**Calculated densities of states near the Fermi level for crystals that contain germanium**

The densities of states near the Fermi level shown here for 12 crystals that contain germanium were obtained by calculation, with optB88-vdW as the method and CP2K 2026.2 as the program. Before these calculations, the structures had been relaxed with a different method, r2SCAN. The mean atomic mass in the table is taken from the formula rather than from the calculations.

```
crystal	structure	mean atomic mass (u)	DOS within 0.2 eV of the Fermi level (states/eV per atom)
Ti3TaSi2Ge2	Pmmm	66	0.59
TiGe2	Fddd	64	0.37
W2MoSi3Ge3	I4mm	85	0.18
W2Si3Ge	Amm2	87	0.12
SrPd2Ge2	I4/mmm	89	0.55
Ru3SiGe4	P3m1	78	0.73
WSiGe	I4mm	95	0.16
Ga5GePb2	P3m1	104	0.42
Al2Ga5Ge	P3m1	59	0.32
SiGe	NiAs type	50	0.37
LaIrGe3	I4mm	110	0.28
Si2Ge3Sn	P3m1	65	0.04
```

- The density of states near the Fermi level spans from 0.04 states/eV per atom for Si2Ge3Sn up to 0.73 states/eV per atom for Ru3SiGe4.
- We see no systematic link between the mean atomic mass and the density of states near the Fermi level among these crystals.
- Averaged over the 3 crystals that contain tungsten, the density of states near the Fermi level comes to 0.15 states/eV per atom. For the remaining crystals the mean is 0.41 states/eV per atom.